Listed here are 7 crystals of space group Cmcm that contain tin together with their formation energy, density and mean nearest-neighbour distance. The calculations used PBEsol as implemented in the unnamed plane-wave code. The column of mean atomic mass is taken from the formulas alone.

| crystal | formation energy (eV/atom) | density (g/cm³) | mean nearest-neighbour distance (Å) | mean atomic mass (u) |
|---|---|---|---|---|
| Cu2AgSn | 0.02 | 9.583 | 2.68 | 88.4 |
| ZrSn2 | −0.50 | 8.118 | 2.96 | 109.5 |
| Sn2PbSeS2 | −0.48 | 6.452 | 2.88 | 98.0 |
| CaCu2Sn2 | −0.31 | 6.433 | 2.71 | 80.9 |
| MgSnO3 | −2.03 | 5.839 | 2.07 | 38.2 |
| Al2SnO5 | −2.50 | 4.757 | 1.89 | 31.6 |
| Na9Sn4 | −0.20 | 3.135 | 3.12 | 52.4 |

- The highest density in the table belongs to Cu2AgSn, at 9.583 g/cm³, and the lowest to Na9Sn4, at 3.135 g/cm³.
- As a rule, the entries with a higher density are also those with a higher mean atomic mass.
- Compare Cu2AgSn with ZrSn2. Cu2AgSn has the higher density, 9.583 g/cm³ against 8.118 g/cm³, and still its mean atomic mass of 88.4 u is lower than the 109.5 u of ZrSn2.
- ZrSn2 is the less dense of the two even with heavier atoms. The reason is the room they take, 22.41 Å³ per atom compared with 15.32 Å³ for Cu2AgSn, because density is mass per atom over volume per atom.